## Overview of degree of spin polarisation near the Fermi level and net spin moment per atom for crystals of two elements

For 12 crystals of two elements, the table lists degree of spin polarisation near the Fermi level and net spin moment per atom. These are calculated values, obtained with BLYP in SIESTA. I should mention that the crystal structures were relaxed beforehand with PBEsol, not with the method used here.

```
crystal,degree of spin polarisation (%),net moment per atom (μB)
CrHg6 (Fm-3m),13,0.535
MnFe6 (C2/m),48,1.953
Co3Cu2 (P-3m1),51,0.915
Fe3Pt (Cu3Au type),51,2.079
FeNi (P4/mmm),53,1.489
FeNi (R-3m),55,1.563
FeNi3 (Cu3Au type),60,1.170
NiPt (R-3m),66,0.496
Ni3Pt (Cu3Au type),67,0.569
NiPd (R-3m),79,0.514
MnAl (CsCl type),82,0.911
FeO (rock salt),99,1.997
```

The net spin moment per atom is largest for Fe3Pt, at 2.079 μB, and smallest for NiPt, at 0.496 μB. As far as this table goes, knowing the net spin moment per atom of a crystal tells you little about its degree of spin polarisation near the Fermi level. The 6 crystals that contain iron have a mean net spin moment per atom of 1.709 μB, compared with 0.657 μB for the rest.